The 14 films with (010) faces in the table come with their density of states near the Fermi level and work function. These are LDA results from GPAW 26.7.0. Structure relaxation was done separately, with PBE.

| crystal | crystal structure | film | DOS within 0.2 eV of the Fermi level (states/eV per atom) | work function (eV) |
|---|---|---|---|---|
| CoCuSi2(010) | Pmn2_1 | 5.2 Å | 0.74 | 4.89 |
| NiGe(010) | – | 10 Å, Ni at the surface | 0.41 | 4.87 |
| MoSi2C3(010) | Imm2 | 9.7 Å | 0.36 | 5.50 |
| AuPdSn2(010) | – | 8 Å, Au at the surface | 0.42 | 4.75 |
| TaW(010) | Imma | 9.1 Å | 0.80 | 4.95 |
| In4Sn(010) | C2/m | 5.3 Å | 0.52 | 4.24 |
| TaVH(010) | Fdd2 | 9.1 Å | 0.69 | 4.67 |
| GaAlSb2(010) | Cm | 5.6 Å | 0.35 | 4.54 |
| TiCu2Mo(010) | Pmn2_1 | 9.6 Å | 0.89 | 4.42 |
| HfTiRe2(010) | – | 9 Å, Hf at the surface | 1.08 | 4.66 |
| Ni2PtGe3(010) | – | 10 Å, Pt at the surface | 0.35 | 5.15 |
| RhSi(010) | P2_1/c | 9.2 Å | 0.31 | 4.83 |
| Ta2NbC3(010) | Immm | 6.7 Å | 0.40 | 3.96 |
| CoNiAs2(010) | Pnnm | 12.5 Å | 0.62 | 5.14 |

The work function ranges from 3.96 eV for Ta2NbC3(010) to 5.50 eV for MoSi2C3(010). Knowing the density of states near the Fermi level tells little about the work function here. Among the entries, 3 contain silicon. Their work function averages 5.07 eV, while the other crystals average 4.67 eV.